**A table of crystals of space group Pm with their shear modulus and lattice parameter c**

The table lists 11 crystals of space group Pm with their shear modulus and lattice parameter c, calculated with r2SCAN in VASP.

| crystal | shear modulus (GPa) | c (Å) |
|---|---|---|
| AlGa2BP2N2 | 90.1 | 5.8110 |
| Si7Ge | 67.3 | 6.6611 |
| SiGe | 62.6 | 6.7727 |
| Si7Sn | 60.0 | 6.8106 |
| Si7Pb | 53.1 | 6.8591 |
| Al4AsP3 | 49.0 | 6.7481 |
| Al2Ga2Sb2AsP | 39.5 | 7.1982 |
| Al2In2SbAs3 | 33.5 | 8.4905 |
| Al2In2BiAs3 | 31.7 | 8.5440 |
| AlInSbAs | 30.2 | 7.5172 |
| Cd4Te2SeS | 14.8 | 7.6956 |

The shear modulus and the lattice parameter c tend to move in opposite directions: a higher shear modulus usually means a smaller lattice parameter c. For Si7Sn and Al4AsP3, the shear modulus is 60.0 GPa and 49.0 GPa, and the lattice parameter c is 6.8106 Å and 6.7481 Å. Here the crystal with the higher shear modulus has the larger lattice parameter c, against the tendency. Replacing one element by the next one down its group lowers the shear modulus each time: Si7Ge 67.3 GPa, Si7Sn 60.0 GPa, Si7Pb 53.1 GPa.